### Crystals that contain tin and their effective electron mass and minimum direct gap

The following table contains calculated values: the effective electron mass and minimum direct gap of 6 crystals that contain tin, obtained with PBEsol in SIESTA. The calculations use structures that had previously been relaxed with r2SCAN.

```
crystal,structure,electron mass (mₑ),minimum direct gap (eV)
LiInSnO4,Pmc2_1,0.268,1.93
CaAl2SnO6,R32,0.291,1.17
Ba2ZrSnO6,P4/mmm,0.389,3.32
Zr2SiSnO8,Pmmm,0.490,1.40
Ba3HfSnO7,I4mm,0.504,2.96
WSnO5,Pmc2_1,1.423,1.53
```

Of the crystals listed, Ba2ZrSnO6 has the largest minimum direct gap, 3.32 eV, and CaAl2SnO6 the smallest, 1.17 eV. Sorting the crystals by minimum direct gap gives no recognizable order in the effective electron mass.